# Calculated degree of spin polarisation near the Fermi level and Fermi velocity of crystals that contain palladium

We begin with a table of 14 crystals that contain palladium and their degree of spin polarisation near the Fermi level and Fermi velocity. The values come from calculations with PBE, carried out in SIESTA.

```
crystal    structure  degree of spin polarisation (%)  mean Fermi velocity (×10⁵ m/s)
FePd       CsCl type                               83                             2.8
NiPd       NiAs type                               80                             2.2
NiPd            R-3m                               80                             2.8
Co2NiPd         Cmmm                               76                             3.0
CoNi2Pd         C2/m                               76                             2.6
Ni2PdPt         P2/m                               74                             2.5
Co3Pd           R-3m                               72                             2.9
CoNiPdPt        P4mm                               68                             3.2
FeCo2Pd         P4mm                               64                             3.3
MnCoNiPd        Pmm2                               57                             3.0
Fe2PdPt       P4/mmm                               52                             4.6
MnCo2Pd         P4mm                               52                             3.2
CoPd2Rh         C2/m                               47                             2.9
MnPd3     Cu3Au type                               17                             3.5
```

There is a tendency in the table for the Fermi velocity to be lower where the degree of spin polarisation near the Fermi level is higher. The tendency is not without exceptions. Compare CoNiPdPt with CoPd2Rh: the degree of spin polarisation near the Fermi level of CoNiPdPt, 68 %, is higher than the 47 % of CoPd2Rh, and yet the Fermi velocity of CoNiPdPt, 3.2 ×10⁵ m/s, is higher than that of CoPd2Rh, 2.9 ×10⁵ m/s. Among the crystals, 3 contain manganese. Their mean degree of spin polarisation near the Fermi level is 42 %, against 70 % for the other crystals. The degree of spin polarisation near the Fermi level of FePd, 83 %, is the highest in the table, while that of MnPd3, 17 %, is the lowest.